Table of mean nearest-neighbour distance and surface energy: films with (100) faces that contain selenium

Calculated values of mean nearest-neighbour distance and surface energy follow for 17 films with (100) faces that contain selenium. Method: Stillinger-Weber. Program: LAMMPS.

```
crystal,crystal structure,film,mean nearest-neighbour distance (Å),surface energy (J/m²)
Cd2SeS(100),Pmn2_1,8.6 Å,2.55,0.84
Cd3Hg2SeS4(100),I-4m2,8.3 Å,2.54,0.78
Zn4CdSe4S(100),Imm2,8.0 Å,2.43,0.94
Cd3Hg2Se5(100),I-4m2,8.7 Å,2.62,0.68
ZnCd2Se2S(100),I-4m2,10.5 Å,2.50,0.87
Zn3SeS2(100),Imm2,7.7 Å,2.37,1.08
ZnCd4Se3S2(100),Imm2,8.3 Å,2.50,0.85
Zn3Hg2Se5(100),Imm2,8.2 Å,2.49,0.75
Cd5SeS4(100),Imm2,8.3 Å,2.54,0.89
ZnCd2SeS2(100),I-4m2,8.1 Å,2.45,0.92
Zn2HgSe3(100),Imm2,8.2 Å,2.49,0.78
Zn4CdTe4Se(100),Imm2,8.6 Å,2.59,0.73
ZnHgSe2(100),Pna2_1,14.3 Å,2.50,0.62
Cd2HgSe2S(100),Imm2,8.5 Å,2.58,0.73
Cd3Se2S(100),I-4m2,8.6 Å,2.57,0.82
Cd5Se4S(100),Imm2,8.7 Å,2.58,0.80
Zn2SeS(100),Pmn2_1,7.8 Å,2.38,1.04
```

As a rule, though with exceptions, a crystal with a larger mean nearest-neighbour distance here has a lower surface energy. Not every pair follows the tendency. Cd5Se4S(100) has a larger mean nearest-neighbour distance than ZnHgSe2(100) (2.58 Å and 2.50 Å), but its surface energy is higher (0.80 J/m² and 0.62 J/m²). A further exception is Cd2SeS(100) against Zn3Hg2Se5(100). Its mean nearest-neighbour distance is larger, 2.55 Å to 2.49 Å, but its surface energy, 0.84 J/m², is higher than the 0.75 J/m² of Zn3Hg2Se5(100). Of the crystals listed, Zn3SeS2(100) has the highest surface energy (1.08 J/m²). The lowest belongs to ZnHgSe2(100) (0.62 J/m²).